## Crystals of the CdI2 type: Poisson's ratio and lattice parameter a

For each of 8 crystals of the CdI2 type, the table gives Poisson's ratio and lattice parameter a. The values come from calculations with PBEsol, carried out in GPAW 26.7.0.

| crystal | Poisson's ratio | a (Å) |
|---|---|---|
| PtRu2 | 0.2678 | 2.6951 |
| Ta2C | 0.2668 | 3.0977 |
| IrRu2 | 0.2266 | 2.6759 |
| RhRu2 | 0.2393 | 2.6673 |
| SrPb2 | 0.3114 | 4.7981 |
| BaPb2 | 0.2867 | 4.9048 |
| SrSi2 | 0.2530 | 3.9655 |
| NaGe2 | 0.2840 | 4.0150 |

The table shows a tendency for the lattice parameter a to be larger in crystals whose Poisson's ratio is higher. The tendency does not hold in every case. Compare PtRu2 and SrSi2: the former has the higher Poisson's ratio (0.2678 against 0.2530), but its lattice parameter a is smaller (2.6951 Å against 3.9655 Å). IrRu2 has the lowest Poisson's ratio in the table, at 0.2266. The highest Poisson's ratio, 0.3114, is found for SrPb2.